For this report I calculated the transverse speed of sound and maximum zone-centre phonon frequency without LO shift of 11 crystals that contain copper, using PET-MAD-S 1.6 in UPET 0.3.1, and the results are gathered in the table below.

```
crystal     structure  transverse speed of sound (km/s)  max. phonon at Γ, no LO shift (cm⁻¹)
AlCuBrN    I2_12_12_1                               2.9                                832.06
Be2AlCuS4       I-42m                               4.0                                565.90
CuPSe            Pnma                               2.5                                415.25
ScAl8Cu4       I4/mmm                               3.5                                394.42
ZnCuAu           Imma                               1.6                                328.77
AlCuAg           P3m1                               2.2                                297.64
Al2CdCu         P-3m1                               2.4                                289.62
ZnCu6            R-3m                               2.4                                247.97
CuSn        NiAs type                               0.9                                224.13
Cu12Sn3Sb        Fmm2                               2.0                                211.14
CuAg2Sn          P3m1                               1.4                                191.81
```

The data suggest that the maximum zone-centre phonon frequency without LO shift tends to increase with the transverse speed of sound, even if not every crystal follows this. ZnCu6 goes against this. Its transverse speed of sound is higher than that of ZnCuAu (2.4 km/s against 1.6 km/s), yet its maximum zone-centre phonon frequency without LO shift is lower (247.97 cm⁻¹ against 328.77 cm⁻¹). Of the crystals in the table, Be2AlCuS4 has the highest transverse speed of sound (4.0 km/s) and CuSn has the lowest transverse speed of sound (0.9 km/s).